### Overview of crystals of space group C2/m with calculated band gaps

This table gives calculated values, not measured ones: the band gaps of 6 crystals of space group C2/m, obtained with r2SCANh in VASP 6.6.1. Before these calculations, we relax all crystal structures with r2SCAN. The calculations do not produce the mean atomic mass. It comes directly from the chemical formula.

<table>
<tr><th>crystal</th><th>mean atomic mass (u)</th><th>band gap (eV)</th></tr>
<tr><td>Ba2CuAg3O4</td><td>72.6</td><td>2.78</td></tr>
<tr><td>La2Si2O7</td><td>40.5</td><td>5.97</td></tr>
<tr><td>Sc2AlInN4</td><td>36.0</td><td>2.73</td></tr>
<tr><td>Ge6TeSe5</td><td>79.9</td><td>0.47</td></tr>
<tr><td>Y2Si2O7</td><td>31.5</td><td>6.31</td></tr>
<tr><td>YSc2InN4</td><td>43.7</td><td>1.98</td></tr>
</table>

Ge6TeSe5 marks the lower end of the band gap values with 0.47 eV, and Y2Si2O7 the upper end with 6.31 eV. In general, the mean atomic mass falls as the band gap rises, although not in every case. The tendency does not hold between Ba2CuAg3O4 and Sc2AlInN4: the band gap is 2.78 eV for Ba2CuAg3O4 and 2.73 eV for Sc2AlInN4, but the mean atomic mass is 72.6 u for Ba2CuAg3O4 and 36.0 u for Sc2AlInN4, so Ba2CuAg3O4 has the higher mean atomic mass. A close match in band gap (2.78 eV for Ba2CuAg3O4, 2.73 eV for Sc2AlInN4) comes with a clear difference in mean atomic mass (72.6 u for Ba2CuAg3O4, 36.0 u for Sc2AlInN4).